The minimum optical phonon frequency and maximum zone-centre phonon frequency without LO shift of crystals of space group Cm

The table below lists the minimum optical phonon frequency and maximum zone-centre phonon frequency without LO shift of 12 crystals of space group Cm, all calculated with PET-OMAD-S in UPET.

\begin{tabular}{lrr}
\hline
crystal & min. optical phonon at Γ (cm⁻¹) & max. phonon at Γ, no LO shift (cm⁻¹) \\
\hline
AlB5As2N4 & 56.02 & 1449.3 \\
AlGaInN3 & 85.82 & 729.7 \\
Si4Ge2C & 81.02 & 708.9 \\
YSc2InN4 & 99.25 & 645.3 \\
Si3Ge7C2 & 58.24 & 622.8 \\
Ga3In3Sb5N & 29.04 & 538.4 \\
Al3Ga2As2P3 & 71.69 & 426.4 \\
Al6Sb2As3P & 51.88 & 403.4 \\
ZnHg3S4 & 21.47 & 302.3 \\
Zn3Cd3Te5S & 28.12 & 262.9 \\
Mg2ZnHgTe4 & 20.58 & 260.4 \\
Ca2Ge2Te3Se3 & -44.80 & 209.4 \\
\hline
\end{tabular}

No crystal in the table has a maximum zone-centre phonon frequency without LO shift above that of AlB5As2N4, which comes to 1449.3 cm⁻¹, and none falls below that of Ca2Ge2Te3Se3, at 209.4 cm⁻¹. On the whole, crystals with a higher maximum zone-centre phonon frequency without LO shift also have a higher minimum optical phonon frequency, though the rule is not strict. The trend is not without exceptions. The maximum zone-centre phonon frequency without LO shift of AlB5As2N4 is higher than that of YSc2InN4, 1449.3 cm⁻¹ compared with 645.3 cm⁻¹, but the minimum optical phonon frequency of AlB5As2N4 is lower: 56.02 cm⁻¹ against 99.25 cm⁻¹. If the table is split in two, the 4 crystals that contain nitrogen average 840.7 cm⁻¹ in maximum zone-centre phonon frequency without LO shift, while the remaining ones average 399.6 cm⁻¹. Readers scanning the phonon frequencies will find that imaginary values appear as negative numbers. A single one is enough to show that the structure cannot remain stable in this form.